Computed elastic constant C11, density of states near the Fermi level and Poisson's ratio for crystals of space group P3m1

The 8 crystals of space group P3m1 in the table below were treated with LDA in SIESTA 5.4.2, and their calculated elastic constant C11, density of states near the Fermi level and Poisson's ratio are listed.

| crystal | C11 (GPa) | DOS within 0.2 eV of the Fermi level (states/eV per atom) | Poisson's ratio |
|---|---|---|---|
| GeTeSe | 75.95 | 0.59 | 0.408 |
| ZrTeSe | 92.70 | 0.24 | 0.218 |
| CdGeSe | 96.04 | 0.33 | 0.311 |
| HfTeSe | 99.64 | 0.22 | 0.215 |
| ZnGeSe | 112.80 | 0.31 | 0.279 |
| SiSn | 118.58 | 0.17 | 0.257 |
| Re2SeS3 | 131.02 | 0.74 | 0.229 |
| GaInAsN | 157.11 | 0.10 | 0.315 |

Values of the Poisson's ratio range from 0.215 for HfTeSe to 0.408 for GeTeSe. We find no evident correlation between the density of states near the Fermi level and the Poisson's ratio across these crystals. Averaged over the 3 crystals that contain germanium, the Poisson's ratio is 0.333. For the other crystals the mean is 0.247.